The following density of states near the Fermi level, change in volume per atom and distance to the site's neighbours of 7 gallium-doped crystals were calculated with the unnamed plane-wave code at the HSE06 level.

| crystal | crystal structure | defect | DOS within 0.4 eV of the Fermi level (states/eV per atom) | change in volume (%) | mean distance to neighbours (Å) |
|---|---|---|---|---|---|
| VB2 | P6/mmm | Ga-doped, cell of 24 atoms | 0.3 | 5.91 | 1.93 |
| YB6 | Pm-3m | Ga-doped, cell of 28 atoms | 0.1 | 6.58 | 2.01 |
| NbB | Cmcm | Ga-doped, cell of 28 atoms | 0.2 | 3.17 | 2.11 |
| Rh3Se8 | R-3 | Ga-doped, cell of 33 atoms | 0.3 | 1.42 | 2.60 |
| Pt2Si3 | P6_3/mmc | Ga-doped, cell of 40 atoms | 0.2 | 0.36 | 2.67 |
| HfSi2 | Cmcm | Ga-doped, cell of 30 atoms | 0.2 | 0.43 | 2.72 |
| Ti | hcp | Ga-doped, cell of 36 atoms | 0.7 | -0.62 | 2.86 |

The change in volume per atom of Ga-doped YB6, 6.58 %, is the largest change in volume per atom listed, while that of Ga-doped Ti, -0.62 %, is the smallest change in volume per atom. Where the distance to the site's neighbours is larger, the change in volume per atom is mostly smaller. Compare Ga-doped YB6 with Ga-doped VB2: the distance to the site's neighbours is 2.01 Å against 1.93 Å, while the change in volume per atom is 6.58 % against 5.91 %, so the change in volume per atom of Ga-doped YB6 is larger despite its larger distance to the site's neighbours. For the 3 crystals that contain boron, the mean change in volume per atom comes to 5.22 %, while the other crystals give 0.40 %.